### Crystals of four elements: mean nearest-neighbour distance and band gap

The values in the table are computed ones: the mean nearest-neighbour distance and band gap of 18 crystals of four elements, from r2SCAN runs in VASP 6.6.1. The mean atomic mass is included for reference and is simply worked out from the formula of each crystal.

| crystal | structure | mean atomic mass (u) | mean nearest-neighbour distance (Å) | band gap (eV) |
|---|---|---|---|---|
| Li6AsPO8 | P23 | 17.2 | 1.77 | 5.39 |
| ScHf2TaO8 | I-4 | 59.2 | 2.00 | 4.21 |
| Ta2PbBi2O9 | I4/mmm | 80.8 | 2.11 | 2.23 |
| KScAg4O4 | I-4m2 | 58.0 | 2.09 | 1.40 |
| Al2GaInSb4 | P-42m | 90.7 | 2.70 | 0.60 |
| Mg4ZnSnO6 | P-3m1 | 31.4 | 2.14 | 0.48 |
| BaHfFe2O6 | R32 | 52.4 | 2.02 | 0.23 |
| Sn6Te2Se3S | C2/m | 103.0 | 2.99 | 0.00 |
| TiTaZnPt | P4mm | 122.3 | 2.75 | 0.00 |
| Nb2VCN2 | P-6m2 | 46.1 | 2.16 | 0.00 |
| KNb4O5F | P4/mmm | 46.3 | 2.17 | 0.00 |
| Hf3Nb5C5N3 | Amm2 | 68.9 | 2.22 | 0.00 |
| Ni2PdPtGe4 | Pm | 88.7 | 2.42 | 0.00 |
| CaLaNi2S6 | Fm-3m | 48.9 | 2.45 | 0.00 |
| GaInSbAs | Pmm2 | 95.3 | 2.59 | 0.00 |
| ZrHf3Nb4N8 | P-6m2 | 69.4 | 2.22 | 0.00 |
| Co2Ni2RuSi10 | R3m | 41.1 | 2.30 | 0.00 |
| Zr2HfMoSi4 | Pm | 71.2 | 2.55 | 0.00 |

Sorted from the largest mean nearest-neighbour distance to the smallest mean nearest-neighbour distance, the list starts with Sn6Te2Se3S at 2.99 Å and ends with Li6AsPO8 at 1.77 Å. There is a tendency in the table: a larger mean nearest-neighbour distance mostly comes with a higher mean atomic mass. Compare CaLaNi2S6 with Ta2PbBi2O9. Although CaLaNi2S6 has a larger mean nearest-neighbour distance (2.45 Å versus 2.11 Å), its mean atomic mass is lower (48.9 u versus 80.8 u). A similar mean nearest-neighbour distance does not mean a similar mean atomic mass. Ta2PbBi2O9 and Mg4ZnSnO6 have 2.11 Å and 2.14 Å for the mean nearest-neighbour distance, but 80.8 u and 31.4 u for the mean atomic mass.